**Distance to the site's neighbours and substitution energy for a set of palladium-doped crystals that contain platinum**

The table below lists the distance to the site's neighbours and substitution energy of 12 palladium-doped crystals that contain platinum, all calculated with MACE-MPA-0 in MACE.

| crystal | crystal structure | defect | mean distance to neighbours (Å) | substitution energy (eV) |
|---|---|---|---|---|
| Al6NiPt3 | P3m1 | Pd-doped, cell of 30 atoms | 2.71 | 0.6 |
| PtRu2 | R32 | Pd-doped, cell of 24 atoms | 2.75 | 0.5 |
| NiPtSi2 | Pmc2_1 | Pd-doped, cell of 32 atoms | 2.62 | 0.0 |
| Pt | fcc | Pd-doped, cell of 27 atoms | 2.81 | -0.1 |
| NiPtSi | Imm2 | Pd-doped, +3% biaxial strain in the (110) plane, cell of 24 atoms | 2.68 | -0.2 |
| Cu3Pt | Cu3Au type | Pd-doped, cell of 32 atoms | 2.68 | 0.1 |
| AlPt3 | Cu3Au type | Pd-doped, cell of 32 atoms | 2.77 | 0.1 |
| Ag3Pt | Cu3Au type | Pd-doped, cell of 32 atoms | 2.90 | -0.2 |
| Fe6NiPt | Fm-3m | Pd-doped, cell of 32 atoms | 2.66 | -0.1 |
| ZnPtSn2 | P-3m1 | Pd-doped, cell of 36 atoms | 2.73 | 0.3 |
| Al2NiPt | I4/mmm | Pd-doped, cell of 32 atoms | 2.78 | 0.4 |
| Pt2Si | P31m | Pd-doped, cell of 27 atoms | 2.83 | -0.3 |

Judging from these values, substitution energy and distance to the site's neighbours are not related in any evident manner. At one end of the range lies Pd-doped Ag3Pt, with a distance to the site's neighbours of 2.90 Å. At the other lies Pd-doped NiPtSi2, with 2.62 Å. Averaged over the 5 crystals that contain nickel, the distance to the site's neighbours is 2.69 Å. For the remaining crystals the mean is 2.78 Å. Energies of the defects are given for atoms exchanged with the pure elements, and the defects themselves are neutral.